Below, 9 crystals of space group P-4c2 are compared by their maximum atomic spin moment and lattice parameter c, each calculated with PBE as implemented in VASP 6.6.1.

| crystal | max. spin moment of an atom (μB) | c (Å) |
|---|---|---|
| CoRuSi3 | 0.0 | 8.666 |
| Mn2Ga2Ge | 2.6 | 8.753 |
| CoRu3Si6 | 0.0 | 8.789 |
| Co2NiSi2 | 0.5 | 8.859 |
| NiRu3Ge6 | 0.0 | 9.235 |
| Ga2Ni2Sn | 0.0 | 9.600 |
| MnGa3Ru | 3.2 | 9.672 |
| MnRu3Sn6 | 2.3 | 9.948 |
| CoRuP3 | 0.0 | 10.264 |

Knowing the lattice parameter c of a crystal here tells us little about its maximum atomic spin moment. Taken as a group, the 3 crystals that contain silicon show a mean lattice parameter c of 8.771 Å. For the remaining crystals the mean is 9.579 Å.